### Computed densities of states near the Fermi level of selected crystals of space group P4/nmm

The following entries cover 15 crystals of space group P4/nmm. Their densities of states near the Fermi level are calculated values, obtained with LDA in CP2K. Structural relaxation had been carried out earlier with PBEsol. The mean atomic mass requires no calculation beyond the formula itself.

| crystal | mean atomic mass (u) | DOS within 0.2 eV of the Fermi level (states/eV per atom) |
|---|---|---|
| YMnGa | 71.19 | 0.899 |
| LaMnPO | 60.21 | 0.556 |
| YMnSi | 57.31 | 0.763 |
| Co2As | 64.26 | 1.263 |
| Ag2Sb | 112.50 | 0.359 |
| Zn2Sb | 84.17 | 0.366 |
| MgMnGe | 50.62 | 0.525 |
| CaMnBi2 | 128.24 | 0.298 |
| Mn2As | 61.60 | 0.533 |
| YTiGe | 69.80 | 1.053 |
| LaMnGe | 88.83 | 0.875 |
| LaMnSi | 73.98 | 0.805 |
| YMnAl | 56.94 | 0.881 |
| LaFeSi | 74.28 | 0.907 |
| Cu2As | 67.34 | 0.328 |

Of the crystals listed, Co2As has the highest density of states near the Fermi level, at 1.263 states/eV per atom, and CaMnBi2 the lowest, at 0.298 states/eV per atom. The values give no sign of a systematic link between the density of states near the Fermi level and the mean atomic mass. Splitting the table gives a mean density of states near the Fermi level of 0.899 states/eV per atom for the 4 crystals that contain yttrium and of 0.620 states/eV per atom for all others.